### Mean nearest-neighbour distance, shear modulus, formation energy and elastic constant C33 of crystals that contain fluorine: calculated values

The following table gives calculated values of the mean nearest-neighbour distance, shear modulus, formation energy and elastic constant C33 for 11 crystals that contain fluorine. All calculations were carried out with SevenNet-l3i5+D3(BJ) in SevenNet.

```
crystal              mean nearest-neighbour distance (Å)  shear modulus (GPa)  formation energy (eV/atom)  C33 (GPa)
LuScF6 (P-3m1)                                      2.15                46.74                      −4.057        334
YScF6 (P-3m1)                                       2.17                43.00                      −4.021        322
Li2TaOF5 (P3_1)                                     1.93                36.41                      −3.126        115
Sr2NF (R-3m)                                        2.61                33.45                      −2.016         86
LaScF6 (P-3m1)                                      2.22                32.66                      −3.992        305
YAgF4 (R-3m)                                        2.29                22.38                      −3.082         85
BaHgAsF (P4/nmm)                                    2.75                19.05                      −1.780         52
Ba2SnPbF8 (P4mm)                                    2.37                12.96                      −3.172         20
Na2InH4O4F (P4/nmm)                                 1.37                11.95                      −1.496         30
KYI2F2 (R3m)                                        2.63                11.78                      −2.594         51
CsRbF2 (P4/mmm)                                     3.07                 9.16                      −2.683         74
```

The highest elastic constant C33 in the table was that of LuScF6, 334 GPa, and the lowest was that of Ba2SnPbF8, 20 GPa. Where the elastic constant C33 was higher, the shear modulus was mostly higher too. One exception was CsRbF2: its elastic constant C33 was higher than that of Ba2SnPbF8 (74 GPa against 20 GPa), yet its shear modulus, 9.16 GPa, was lower than the 12.96 GPa of Ba2SnPbF8. The 3 crystals that contain scandium had a mean elastic constant C33 of 320 GPa, the others one of 64 GPa.